The table below lists the density, Young's modulus, volume per atom and bulk modulus of 16 crystals of three elements, all calculated with PET-OMAD-S in UPET.

```json
[
  {"crystal": "Na2Mg3Te4", "structure": "P-43m", "density (g/cm³)": 3.478, "Young's modulus (GPa)": 17, "volume per atom (Å³)": 33.4, "bulk modulus (GPa)": 27},
  {"crystal": "K4ClF3", "structure": "Pm-3m", "density (g/cm³)": 2.284, "Young's modulus (GPa)": 35, "volume per atom (Å³)": 22.6, "bulk modulus (GPa)": 24},
  {"crystal": "Ga7As5P2", "structure": "R3m", "density (g/cm³)": 5.001, "Young's modulus (GPa)": 97, "volume per atom (Å³)": 21.9, "bulk modulus (GPa)": 67},
  {"crystal": "LiGaS2", "structure": "I-42d", "density (g/cm³)": 2.969, "Young's modulus (GPa)": 56, "volume per atom (Å³)": 19.7, "bulk modulus (GPa)": 45},
  {"crystal": "InPt2Sb", "structure": "Pmn2_1", "density (g/cm³)": 13.571, "Young's modulus (GPa)": 97, "volume per atom (Å³)": 19.2, "bulk modulus (GPa)": 133},
  {"crystal": "NiCuSb2", "structure": "P-3m1", "density (g/cm³)": 8.484, "Young's modulus (GPa)": 106, "volume per atom (Å³)": 17.9, "bulk modulus (GPa)": 96},
  {"crystal": "Cd3Pd3P2", "structure": "Pm", "density (g/cm³)": 8.633, "Young's modulus (GPa)": 65, "volume per atom (Å³)": 17.3, "bulk modulus (GPa)": 103},
  {"crystal": "ZrHfSi2", "structure": "P2_1/c", "density (g/cm³)": 7.957, "Young's modulus (GPa)": 220, "volume per atom (Å³)": 17.0, "bulk modulus (GPa)": 140},
  {"crystal": "CaClF", "structure": "P4/nmm", "density (g/cm³)": 3.141, "Young's modulus (GPa)": 76, "volume per atom (Å³)": 16.7, "bulk modulus (GPa)": 58},
  {"crystal": "Pt8Si3Ge", "structure": "P2/m", "density (g/cm³)": 15.280, "Young's modulus (GPa)": 150, "volume per atom (Å³)": 15.6, "bulk modulus (GPa)": 211},
  {"crystal": "Mo4SiGe7", "structure": "Pm", "density (g/cm³)": 8.355, "Young's modulus (GPa)": 269, "volume per atom (Å³)": 15.2, "bulk modulus (GPa)": 170},
  {"crystal": "AlCuAg", "structure": "R3m", "density (g/cm³)": 7.578, "Young's modulus (GPa)": 116, "volume per atom (Å³)": 14.5, "bulk modulus (GPa)": 114},
  {"crystal": "HfCo2Si2", "structure": "I4/mmm", "density (g/cm³)": 9.021, "Young's modulus (GPa)": 263, "volume per atom (Å³)": 13.0, "bulk modulus (GPa)": 189},
  {"crystal": "TaNbN2", "structure": "P321", "density (g/cm³)": 11.116, "Young's modulus (GPa)": 412, "volume per atom (Å³)": 11.3, "bulk modulus (GPa)": 283},
  {"crystal": "GaInN2", "structure": "R-3m", "density (g/cm³)": 8.019, "Young's modulus (GPa)": 232, "volume per atom (Å³)": 11.0, "bulk modulus (GPa)": 195},
  {"crystal": "GaHO2", "structure": "Pmn2_1", "density (g/cm³)": 5.432, "Young's modulus (GPa)": 250, "volume per atom (Å³)": 7.9, "bulk modulus (GPa)": 154}
]
```

TaNbN2 comes out with the highest bulk modulus, at 283 GPa, while K4ClF3 has the lowest bulk modulus, at 24 GPa. There is a rough trend that the bulk modulus is higher where the Young's modulus is higher. Mo4SiGe7 and Pt8Si3Ge go the other way. Although the Young's modulus of Mo4SiGe7 (269 GPa) is higher than that of Pt8Si3Ge (150 GPa), the bulk modulus of Mo4SiGe7 (170 GPa) is lower than that of Pt8Si3Ge (211 GPa). The 4 crystals that contain silicon have a mean bulk modulus of 178 GPa, the others one of 108 GPa.